Calculated band gaps across crystals of three elements

We computed band gaps with PBE0 in the unnamed plane-wave code for 14 crystals of three elements, and the table gives the results. The mean atomic mass column is not a result of the calculations but follows from the formula.

| crystal | band gap (eV) | mean atomic mass (u) |
|---|---|---|
| Cd2TeSe (P-4m2) | 1.92 | 108 |
| TlBiSe2 (R-3m) | 1.08 | 143 |
| CsHgBr3 (cubic perovskite) | 0.00 | 115 |
| BaFI (P4/nmm) | 5.67 | 94 |
| Tl4HgI6 (P4/mnc) | 2.71 | 162 |
| Cs2SnI6 (Fm-3m) | 1.65 | 127 |
| BaTiO3 (Amm2) | 4.64 | 47 |
| Al2GaP3 (P3m1) | 2.91 | 36 |
| HfSiO4 (I4_1/amd) | 8.04 | 45 |
| CsSnI3 (P4/mbm) | 1.46 | 126 |
| CdAl2O4 (spinel) | 5.26 | 33 |
| LaAlO3 (R-3c) | 5.66 | 43 |
| Mg2SO (P3m1) | 3.35 | 24 |
| LiInTe2 (chalcopyrite) | 2.99 | 94 |

Of all entries, HfSiO4 has the largest band gap, at 8.04 eV, and CsHgBr3 the smallest, at 0.00 eV. The band gap and the mean atomic mass tend to move in opposite directions: where the band gap is larger, the mean atomic mass is mostly lower. The tendency does not hold for BaFI compared with Al2GaP3. Although the band gap of BaFI is larger, at 5.67 eV against 2.91 eV, its mean atomic mass of 94 u is higher than the 36 u of Al2GaP3. The 5 crystals that contain oxygen have a mean band gap of 5.39 eV, and the others one of 2.27 eV.